Crystals that contain silicon: formation energy, effective hole mass and density

For 7 crystals that contain silicon, the formation energy, effective hole mass and density were calculated with PBEsol in GPAW 26.7.0. The values are given below.

```
crystal         structure  formation energy (eV/atom)  hole mass (mₑ)  density (g/cm³)
SiSnPb2O6             R-3                       -1.69           0.687              9.4
SiGe3O8              P2/m                       -1.99           1.281              5.7
TiSi3O8              Immm                       -2.75           1.444              4.2
Si3PbC4              P3m1                        0.36           0.584              5.8
SiGeSn2O6              R3                       -1.90           0.490              5.1
Si3Ge2                 Cm                        0.01           0.163              3.6
Ti4PdPt3Si2Sn2       Cmm2                       -0.83           0.802              9.1
```

The formation energy of Si3PbC4, 0.36 eV/atom, is the highest formation energy in the table. At the other end stands TiSi3O8 with -2.75 eV/atom. A tendency is seen for the effective hole mass to be smaller in crystals whose formation energy is higher. Against the tendency, the effective hole mass of Ti4PdPt3Si2Sn2 is larger than that of SiGeSn2O6 (0.802 mₑ against 0.490 mₑ), although Ti4PdPt3Si2Sn2 has the higher formation energy (-0.83 eV/atom against -1.90 eV/atom).